Here are 6 crystals of three elements. For each one we give the density and c-axis product of resistivity and mean free path, calculated with PBEsol in the unnamed plane-wave code.

| crystal | structure | density (g/cm³) | c-axis product of resistivity and mean free path (×10⁻¹⁶ Ω m²) |
|---|---|---|---|
| Hf2Al3Rh | R-3m | 9.105 | 9.71 |
| Zn2CdCu | P4/mmm | 8.671 | 11.81 |
| NbRuN2 | P-6m2 | 8.952 | 7.10 |
| TiCoIr2 | P4mm | 15.084 | 14.29 |
| ZrHfC2 | P-6m2 | 9.799 | 16.98 |
| Mo2AsP | P-6m2 | 8.280 | 8.95 |

Of all crystals here, ZrHfC2 has the largest c-axis product of resistivity and mean free path: 16.98 ×10⁻¹⁶ Ω m². NbRuN2 has the smallest c-axis product of resistivity and mean free path: 7.10 ×10⁻¹⁶ Ω m². Crystals with a higher density tend to have a larger c-axis product of resistivity and mean free path as well. Compare Hf2Al3Rh with Zn2CdCu. The density is 9.105 g/cm³ for Hf2Al3Rh and 8.671 g/cm³ for Zn2CdCu. By the tendency, you would expect the opposite of what we find: the c-axis product of resistivity and mean free path of Hf2Al3Rh is smaller, 9.71 ×10⁻¹⁶ Ω m² against 11.81 ×10⁻¹⁶ Ω m².